The 12 films that contain nitrogen in the table below were treated with PBEsol in VASP, and their calculated surface energy and ionisation energy are listed.

```
crystal           crystal structure    film  surface energy (J/m²)  ionisation energy (eV)
CaCd2C3N6(010)                 C2/m   5.3 Å                    0.5                   5.270
Al2Ga3P4N(11-20)                R3m   3.7 Å                    0.6                   5.909
AlGa2P2N(11-20)                P3m1   7.3 Å                    0.6                   5.548
Ca2NCl(11-20)                  R-3m   5.4 Å                    1.1                   2.791
YAl2InN4(11-20)                 R3m   4.7 Å                    1.3                   4.352
LaTaN2O(110)                   Fmmm   8.4 Å                    1.3                   4.723
ScGa2InN4(11-20)               P3m1   8.4 Å                    1.4                   4.938
SiGeN2O(100)                   P2_1   4.8 Å                    1.7                   6.936
YAlN2(11-20)                   R-3m   6.4 Å                    1.7                   3.304
Hf2N2O(100)                    C2/m  17.7 Å                    1.8                   4.865
GaAlN2(11-20)                   R3m   4.7 Å                    2.3                   5.406
Ge2SiN4(010)                 P2_1/m   4.5 Å                    2.5                   6.053
```

No clear relationship between the surface energy and the ionisation energy is apparent in this table. Of the crystals considered, Ge2SiN4(010) has the highest surface energy, at 2.5 J/m², whereas CaCd2C3N6(010), at 0.5 J/m², has the lowest.